**Minimum direct gaps in crystals that contain oxygen, computed values**

Below are 11 crystals that contain oxygen. We calculated their minimum direct gaps with PBE0, using Quantum ESPRESSO 7.5. The structures used here come from an earlier relaxation with PBEsol, which is another method. The mean atomic mass is taken from the formula. It is not a result of the calculations. Keep in mind that some of these crystals exist only on paper. Calculations like these cannot tell whether all of them can be made.

```
crystal	structure	mean atomic mass (u)	minimum direct gap (eV)
BeO	wurtzite	13	10.27
LiNO2	Imm2	13	4.92
NaNO2	Imm2	17	5.32
SiO2	P6_322	20	8.05
K2HBrO	P2_1/m	35	5.95
KNbO3	Amm2	36	4.91
ZnO	zinc blende	41	3.00
Sr2HfTiO6	P4/mmm	50	4.88
Ba2HfTiO6	P4/mmm	60	4.71
Ta2O5	Pbam	63	4.78
CdO	zinc blende	64	1.48
```

As a rule, a higher mean atomic mass comes with a smaller minimum direct gap. There may be exceptions. Compare SiO2 (mean atomic mass 20 u, minimum direct gap 8.05 eV) with LiNO2 (mean atomic mass 13 u, minimum direct gap 4.92 eV). SiO2 has the higher mean atomic mass, yet the larger minimum direct gap. BeO has the largest minimum direct gap in the table, with 10.27 eV. CdO has the smallest minimum direct gap, with 1.48 eV.